This section collects minimum direct gap, mean nearest-neighbour distance and basal-plane lattice thermal conductivity at 300 K for 7 crystals of three elements. All values are my own PBEsol results from the unnamed code.

```
crystal          minimum direct gap (eV)  mean nearest-neighbour distance (Å)  basal-plane lattice thermal conductivity at 300 K (W/(m K))
ScAl5N6 (P3m1)                       3.0                                1.911                                                       129.51
ScGa5N6 (P3m1)                       2.0                                1.961                                                       106.78
Al4GaP5 (I-4)                        1.9                                2.365                                                        35.96
Ga4AsP3 (P3m1)                       0.9                                2.369                                                        47.40
CdSiAs2 (I-42d)                      0.6                                2.430                                                         7.14
GaIn6P7 (R3m)                        0.5                                2.502                                                        35.39
In3AsP2 (P-4m2)                      0.2                                2.565                                                        28.65
```

Crystals with a higher basal-plane lattice thermal conductivity at 300 K mostly have a smaller mean nearest-neighbour distance. Ga4AsP3 and Al4GaP5 go against this: Ga4AsP3 has the higher basal-plane lattice thermal conductivity at 300 K of the two (47.40 W/(m K) against 35.96 W/(m K)), yet its mean nearest-neighbour distance is larger (2.369 Å against 2.365 Å). Among the 3 entries that contain arsenic, the basal-plane lattice thermal conductivity at 300 K averages 27.73 W/(m K). The remaining crystals average 76.91 W/(m K).